**Maximum shift of a host atom, outward shift of the neighbours and gap between filled and empty levels across point defects in crystals that contain silicon**

Table entries give the maximum shift of a host atom, outward shift of the neighbours and gap between filled and empty levels for 7 point defects in crystals that contain silicon. These values come from PBEsol calculations carried out in VASP.

```
crystal,crystal structure,defect,max. shift of a host atom (Å),mean outward shift of neighbours (Å),gap between filled and empty levels (eV)
HfSi3O8,C2/m,"O vacancy (site 3 of 3), cell of 23 atoms",0.6,-0.2,2.8
Si11Ge3,R3m,"Si vacancy (site 7 of 11), cell of 41 atoms",0.4,-0.4,0.0
Mg2SiSnN4,I-4,"Si-on-Mg antisite (site 2 of 2), cell of 40 atoms",0.3,-0.3,0.0
SiC3,P-4m2,"C-on-Si antisite, +1% biaxial strain in the (001) plane, cell of 32 atoms",0.2,-0.2,1.5
SiC,P6_3mc,"C vacancy (site 2 of 2), cell of 31 atoms",0.1,0.0,0.0
SiGe5N8,Pm,"N vacancy (site 8 of 8), cell of 27 atoms",0.1,-0.1,0.0
SiGe11,P3m1,"Si-on-Ge antisite (site 8 of 11), cell of 48 atoms",0.1,0.0,0.0
```

The table shows a tendency for the maximum shift of a host atom to decrease as the outward shift of the neighbours increases. The tendency does not hold for the O vacancy in HfSi3O8 and the Si-on-Mg antisite in Mg2SiSnN4. Of the two, the O vacancy in HfSi3O8 has the larger outward shift of the neighbours, at −0.2 Å compared with −0.3 Å. Its maximum shift of a host atom, however, is larger: 0.6 Å compared with 0.3 Å.